I calculated the formation energy, elastic constant C11, shear modulus and bulk modulus of 10 crystals that contain aluminium with HSE06, using the unnamed code, and collected the results in the table below.

| crystal | formation energy (eV/atom) | C11 (GPa) | shear modulus (GPa) | bulk modulus (GPa) |
|---|---|---|---|---|
| AlIrO4 (I4_1md) | −1.65 | 533 | 135 | 266.37 |
| Nb2Al3Ni (P6_3/mmc) | −0.59 | 327 | 121 | 170.08 |
| YAlCO (P6_3mc) | −1.78 | 310 | 110 | 165.01 |
| TaAl10W (P312) | −0.21 | 250 | 100 | 127.96 |
| Hf2AlN (R-3m) | −1.06 | 317 | 99 | 160.15 |
| NbAl5Ni2 (I4/mmm) | −0.60 | 278 | 97 | 146.02 |
| TiAl10W (P312) | −0.20 | 205 | 76 | 116.00 |
| Zr3Al3Cu2Pd (P-62m) | −0.63 | 218 | 74 | 134.19 |
| AlGaAu2O4 (R-3m) | −1.55 | 290 | 70 | 184.76 |
| AlPd3 (I4/mcm) | −0.80 | 265 | 55 | 167.42 |

On the whole, a higher elastic constant C11 goes with a higher bulk modulus in this table. Compare Hf2AlN with AlGaAu2O4. With 317 GPa against 290 GPa, Hf2AlN has a higher elastic constant C11, yet its bulk modulus of 160.15 GPa is lower than the 184.76 GPa of AlGaAu2O4. The 3 crystals that contain oxygen have a mean elastic constant C11 of 378 GPa, the others one of 266 GPa. The elastic constant C11 is highest for AlIrO4, at 533 GPa, and lowest for TiAl10W, at 205 GPa.